Results for point defects in crystals that contain germanium: change in volume per atom, distance to the site's neighbours and maximum gap near the Fermi level

The table below contains 11 point defects in crystals that contain germanium, together with their change in volume per atom, distance to the site's neighbours and maximum gap near the Fermi level as calculated in the unnamed code with PBEsol.

| crystal | crystal structure | defect | change in volume (%) | mean distance to neighbours (Å) | max. gap near the Fermi level (eV) |
|---|---|---|---|---|---|
| Sr2GeS4 | P2_1/m | Pb-doped, cell of 28 atoms | 0.1 | 2.997 | 2.01 |
| K2Ge2Pb2O7 | P-3 | Ba-doped, cell of 39 atoms | −1.9 | 2.709 | 2.87 |
| ZnGeP2 | I-42d | Cd-doped, cell of 40 atoms | 1.2 | 2.492 | 1.09 |
| ZnGeAs2 | I-42d | Ga-doped, cell of 40 atoms | −0.2 | 2.438 | 0.20 |
| Si3Ge | P3m1 | Al-doped, cell of 36 atoms | 0.6 | 2.433 | 0.25 |
| Ge2N2O | Cmc2_1 | 4.17% P | 1.0 | 2.255 | 2.55 |
| Si3Ge3N8 | C2 | Sb-doped, cell of 28 atoms | 3.4 | 2.058 | 1.62 |
| Ge3N4 | P6_3/m | 16.7% Ag | 0.0 | 2.057 | 0.39 |
| Si2Ge3SnN8 | Pm | V-doped, cell of 42 atoms | 1.7 | 1.924 | 1.17 |
| GeO2 | P4_12_12 | Nb-doped, cell of 24 atoms | 8.5 | 1.851 | 3.44 |
| BaGeB2O6 | R-3 | 25% Al | 4.2 | 1.777 | 3.29 |

Crystals with a larger distance to the site's neighbours tend to have a smaller change in volume per atom. An exception is found in Cd-doped ZnGeP2 and Ge3N4 with 16.7% Ag: although the distance to the site's neighbours of Cd-doped ZnGeP2 is larger (2.492 Å against 2.057 Å), its change in volume per atom is larger than that of Ge3N4 with 16.7% Ag (1.2 % against 0.0 %). Among these crystals, the change in volume per atom of Nb-doped GeO2 is the largest, at 8.5 %. That of Ba-doped K2Ge2Pb2O7 is the smallest, at −1.9 %.